## Density of states near the Fermi level and maximum atomic spin moment for a set of films that contain ruthenium

Using LDA as implemented in FLEUR, the density of states near the Fermi level and maximum atomic spin moment of 8 films that contain ruthenium were calculated. The results are shown below. The crystal structures had been relaxed with PBEsol before these calculations.

| crystal | crystal structure | film | DOS within 0.2 eV of the Fermi level (states/eV per atom) | max. spin moment of an atom (μB) |
|---|---|---|---|---|
| Co3Ni2Ru(110) | Pmmm | 8.1 Å | 1.555 | 1.66 |
| Fe2Ni2Ru(110) | – | 8 Å, Ru at the surface | 1.304 | 2.50 |
| SmRuSi(100) | P4/nmm | 4.2 Å | 5.075 | 5.64 |
| CoNiRu(0001) | – | 12 Å, Ru at the surface | 1.447 | 1.10 |
| FeRu2Sn(110) | Heusler | 8.7 Å | 1.142 | 2.80 |
| Fe9Pt5Ru6(111) | – | 11 Å, Ru at the surface | 1.472 | 2.19 |
| NiCuRu(010) | Imm2 | 3.6 Å | 1.751 | 0.38 |
| FeCoRu(010) | – | 8 Å, Ru at the surface | 1.455 | 2.21 |

Of all entries, FeRu2Sn(110) has the lowest density of states near the Fermi level at 1.142 states/eV per atom, and SmRuSi(100) the highest at 5.075 states/eV per atom. For the crystals listed, the density of states near the Fermi level and the maximum atomic spin moment appear to be unrelated in any clear way. Among the 4 crystals that contain iron, the density of states near the Fermi level averages 1.343 states/eV per atom, while the others average 2.457 states/eV per atom.